The density and volume per atom of elemental crystals

Each row of the table is one of 15 elemental crystals. The columns give the density and volume per atom from BLYP calculations. VASP was used for all of them.

<table>
<tr><th>crystal</th><th>structure</th><th>density (g/cm³)</th><th>volume per atom (Å³)</th></tr>
<tr><td>Rb</td><td>Pm-3m</td><td>1.3</td><td>110.89</td></tr>
<tr><td>Tl</td><td>Pm-3n</td><td>9.5</td><td>35.84</td></tr>
<tr><td>Au</td><td>diamond</td><td>10.4</td><td>31.53</td></tr>
<tr><td>P</td><td>diamond</td><td>2.2</td><td>23.33</td></tr>
<tr><td>Hf</td><td>hcp</td><td>12.8</td><td>23.08</td></tr>
<tr><td>As</td><td>hcp</td><td>5.8</td><td>21.53</td></tr>
<tr><td>Nb</td><td>Pm-3m</td><td>7.3</td><td>21.07</td></tr>
<tr><td>Li</td><td>Pm-3n</td><td>0.6</td><td>19.89</td></tr>
<tr><td>Ag</td><td>P6/mmm</td><td>9.1</td><td>19.77</td></tr>
<tr><td>Al</td><td>bcc</td><td>2.5</td><td>18.23</td></tr>
<tr><td>Pd</td><td>bcc</td><td>10.7</td><td>16.50</td></tr>
<tr><td>Os</td><td>bcc</td><td>20.5</td><td>15.43</td></tr>
<tr><td>Cu</td><td>Pm-3n</td><td>8.0</td><td>13.14</td></tr>
<tr><td>Fe</td><td>Fmmm</td><td>7.8</td><td>11.84</td></tr>
<tr><td>Ni</td><td>Pm-3n</td><td>8.3</td><td>11.68</td></tr>
</table>

The density does not follow the volume per atom in any clear way. Neither rises nor falls with the other. Density is the mean atomic mass divided by the volume per atom. With mass in u and volume in Å³, multiply by 1.6605 to get g/cm³. For P and Hf, the volume per atom nearly matches, at 23.33 Å³ and 23.08 Å³. The density clearly does not, at 2.2 g/cm³ and 12.8 g/cm³. The largest volume per atom in the table is that of Rb. The smallest is that of Ni.